### Calculated minimum direct gaps for crystals that contain gallium

For 11 crystals that contain gallium we have calculated the minimum direct gaps with r2SCAN0, using the unnamed code, and the results are collected in the following table. The crystal structures used here had been relaxed beforehand with PBE. We should add that the mean atomic mass does not come from the calculations, since it is fixed by the chemical formula alone.

```
crystal             mean atomic mass (u)  minimum direct gap (eV)
Ga2P3H3O9 (P6_3/m)                 22.32                      8.4
Sc7GaN8 (C2/m)                     31.03                      3.1
AlGa5N6 (P3m1)                     38.30                      4.2
LaSc2GaO6 (R3)                     39.45                      7.3
ScGa5N6 (P3m1)                     39.80                      4.0
YGa5N6 (P3m1)                      43.46                      3.5
Ga5InN6 (P3m1)                     45.62                      2.8
Ga4SbAsP2 (R3m)                    67.19                      1.0
GaBSb2 (P-4m2)                     81.01                      1.2
GaInSbP (R3m)                      84.32                      1.3
GaInSb2 (P-4m2)                   107.02                      0.8
```

The minimum direct gap is largest for Ga2P3H3O9, where it reaches 8.4 eV, and smallest for GaInSb2, where it comes to 0.8 eV. On the whole, crystals with a higher mean atomic mass tend to have a smaller minimum direct gap, although the trend is not without exceptions. LaSc2GaO6 is one case that doesn't fit. Its mean atomic mass of 39.45 u is higher than the 31.03 u of Sc7GaN8. Its minimum direct gap of 7.3 eV is larger than the 3.1 eV of Sc7GaN8. The 4 crystals that contain antimony have a mean minimum direct gap of 1.1 eV, while the remaining ones average 4.8 eV. The crystals LaSc2GaO6 and ScGa5N6 have nearly the same mean atomic mass, 39.45 u and 39.80 u, yet their minimum direct gap differs clearly, at 7.3 eV for LaSc2GaO6 and 4.0 eV for ScGa5N6.